Films with (100) faces compared by surface energy, mean nearest-neighbour distance and density of states near the Fermi level

Using the unnamed code and the r2SCAN method, we computed the surface energy, mean nearest-neighbour distance and density of states near the Fermi level for 19 films with (100) faces, and the table gathers them in one place.

| crystal | crystal structure | film | surface energy (J/m²) | mean nearest-neighbour distance (Å) | DOS within 0.2 eV of the Fermi level (states/eV per atom) |
|---|---|---|---|---|---|
| Ta2NbW5(100) | I4/mmm | 4.5 Å | 3.175 | 2.638 | 1.179 |
| VNi2(100) | Immm | 6.2 Å | 2.881 | 2.392 | 1.103 |
| Ti2Mo5(100) | C2/m | 9.8 Å | 2.740 | 2.645 | 0.866 |
| W5Mo2(100) | Fmmm | 4.7 Å | 4.028 | 2.545 | 0.825 |
| ZrHfN(100) | Cmmm | 3.7 Å | 2.256 | 2.193 | 0.771 |
| NbMo5(100) | P2/m | 8.3 Å | 3.315 | 2.577 | 0.742 |
| CaCo2Si2(100) | I4/mmm | 9.6 Å | 2.006 | 2.376 | 0.617 |
| ThCu2Si2(100) | P4/nmm | 6.1 Å | 1.557 | 2.513 | 0.615 |
| TiAu4(100) | I4/m | 9.7 Å | 1.647 | 2.753 | 0.588 |
| Ni2Cu5(100) | C2/m | 12.3 Å | 1.998 | 2.455 | 0.571 |
| WMoSi4(100) | Cmmm | 6.8 Å | 2.359 | 2.539 | 0.567 |
| W2MoSi6(100) | C2/m | 7.8 Å | 2.561 | 2.521 | 0.479 |
| NiGe(100) | Pnma | 10.8 Å | 1.965 | 2.340 | 0.416 |
| ZrPtGe2(100) | Pmn2_1 | 6.1 Å | 1.319 | 2.635 | 0.394 |
| YCu2Si2(100) | I4/mmm | 7.9 Å | 1.777 | 2.459 | 0.383 |
| PdSe2(100) | Pa-3 | 12.6 Å | 0.266 | 2.451 | 0.372 |
| TiNbO4(100) | Cmmm | 9.9 Å | 1.015 | 1.919 | 0.371 |
| RuB2(100) | Pmmn | 14.2 Å | 2.699 | 1.905 | 0.247 |
| Pt2SiGe(100) | Pmma | 9.9 Å | 0.633 | 2.444 | 0.140 |

There is a general tendency in the table for a higher surface energy to go along with a higher density of states near the Fermi level. The tendency does not hold everywhere. Compared with ThCu2Si2(100), RuB2(100) has a higher surface energy (2.699 J/m² against 1.557 J/m²) but a lower density of states near the Fermi level (0.247 states/eV per atom against 0.615 states/eV per atom). If we separate the 5 crystals that contain molybdenum from the rest, the mean surface energy comes to 3.001 J/m² for that group and 1.800 J/m² for the others.